Using PET-MAD-S 1.6 as implemented in UPET, we computed the Poisson's ratio, longitudinal speed of sound, estimated Vickers hardness and mean nearest-neighbour distance of 11 crystals of space group Cm, and the table shows them side by side.

```
crystal       Poisson's ratio  longitudinal speed of sound (km/s)  estimated Vickers hardness (GPa)  mean nearest-neighbour distance (Å)
AlGa5N6                 0.254                                 7.8                             17.08                                1.926
Al7AsP6                 0.251                                 7.4                              7.04                                2.376
Si12Ge3Sn               0.243                                 6.7                              7.46                                2.376
Ga5AsPN3                0.264                                 6.2                             10.33                                2.049
Al2GaIn2P5              0.269                                 5.8                              5.99                                2.401
Al5GaSbAs3P2            0.256                                 5.7                              5.95                                2.432
Si7Ge3Sn2               0.249                                 5.7                              6.48                                2.423
AlGaIn2P4               0.270                                 5.5                              5.84                                2.409
Al2GaSb2P               0.256                                 5.0                              5.18                                2.478
Ga5In2As7               0.250                                 4.5                              5.39                                2.477
AlGaInBSb4              0.259                                 4.2                              4.69                                2.505
```

AlGa5N6 has the smallest mean nearest-neighbour distance in the set, 1.926 Å, while that of AlGaInBSb4 is the largest, at 2.505 Å. In most rows, estimated Vickers hardness and mean nearest-neighbour distance pull in opposite directions: a higher estimated Vickers hardness usually comes with a smaller mean nearest-neighbour distance. Al5GaSbAs3P2 and AlGaIn2P4 do not fit the pattern. The estimated Vickers hardness of Al5GaSbAs3P2, 5.95 GPa, is higher than that of AlGaIn2P4, 5.84 GPa, but its mean nearest-neighbour distance is larger: 2.432 Å versus 2.409 Å.